**A table of defect formation energy, maximum shift of a host atom and outward shift of the neighbours for point defects in crystals that contain germanium**

Here we look at 16 point defects in crystals that contain germanium. For each one, the defect formation energy, maximum shift of a host atom and outward shift of the neighbours were calculated with MACE-MPA-0, using MACE 0.3.16.

```
crystal     crystal structure                                                                        defect  defect formation energy (eV)  max. shift of a host atom (Å)  mean outward shift of neighbours (Å)
Si2Ge                    P3m1                                   Ge vacancy (next to 4 Si), cell of 35 atoms                         1.620                          2.299                                 −0.62
Si11Ge3                   R3m                                   Si vacancy (site 9 of 11), cell of 41 atoms                         2.145                          1.977                                 −0.57
Si2Ge3C                  P3m1                                                   C vacancy, cell of 23 atoms                        −1.524                          1.592                                 −0.24
SiGeSn2O8                Cmmm                     O vacancy (next to 1 Ge, 1 Si and 1 Sn), cell of 23 atoms                         3.629                          0.859                                 −0.19
Si3Ge2C                  P3m1                                    Ge vacancy (site 1 of 2), cell of 23 atoms                         0.665                          0.505                                 −0.43
Si3Ge2SnC2                R3m                                    Ge vacancy (3-fold site), cell of 31 atoms                         0.751                          0.444                                 −0.41
Si3Ge3N8                   Cc                                     N vacancy (site 6 of 8), cell of 27 atoms                         3.538                          0.335                                 −0.08
SiGe                     P3m1                                   Si vacancy (next to 4 Si), cell of 31 atoms                         2.871                          0.321                                 −0.17
MgGeP2                  I-42d                                                  Mg vacancy, cell of 31 atoms                         2.278                          0.233                                 −0.22
Si3GeSn2                 P3m1                   Si-on-Sn antisite (next to 3 Ge and 1 Si), cell of 24 atoms                        −0.031                          0.223                                 −0.18
Si2GeN4                   R3m                                    Si vacancy (4-fold site), cell of 27 atoms                         7.668                          0.212                                  0.16
GeSb2Te3Se                  –                                    Ge-on-Se antisite, sheet, cell of 28 atoms                         1.354                          0.151                                 −0.08
HfGeO4                   Cmmm  Ge-on-Hf antisite, −0.8% biaxial strain in the (010) plane, cell of 24 atoms                         5.574                          0.138                                 −0.10
Zn2SiGeN4                  Pc                                           Si-on-Ge antisite, cell of 32 atoms                        −2.280                          0.107                                 −0.10
SiGe3O8                  Immm                             Si-on-Ge antisite (site 2 of 2), cell of 36 atoms                        −2.837                          0.096                                 −0.08
Zr4ZnGeC2               P-6m2                                                   C vacancy, cell of 31 atoms                         2.752                          0.066                                  0.05
```

Broadly speaking, where the maximum shift of a host atom is larger, the outward shift of the neighbours is smaller. Compare the N vacancy in Si3Ge3N8 with the Si-on-Sn antisite in Si3GeSn2. Although the N vacancy in Si3Ge3N8 has the larger maximum shift of a host atom of the two (0.335 Å and 0.223 Å), its outward shift of the neighbours of −0.08 Å is larger than the −0.18 Å of the Si-on-Sn antisite in Si3GeSn2.

The Si vacancy in Si2GeN4 and the Si-on-Ge antisite in Zn2SiGeN4 form another exception: the Si vacancy in Si2GeN4 has the larger maximum shift of a host atom (0.212 Å against 0.107 Å), yet its outward shift of the neighbours of 0.16 Å is larger than that of the Si-on-Ge antisite in Zn2SiGeN4, which is −0.10 Å. The largest maximum shift of a host atom in this table is that of the Ge vacancy in Si2Ge, 2.299 Å, while the smallest is that of the C vacancy in Zr4ZnGeC2, 0.066 Å.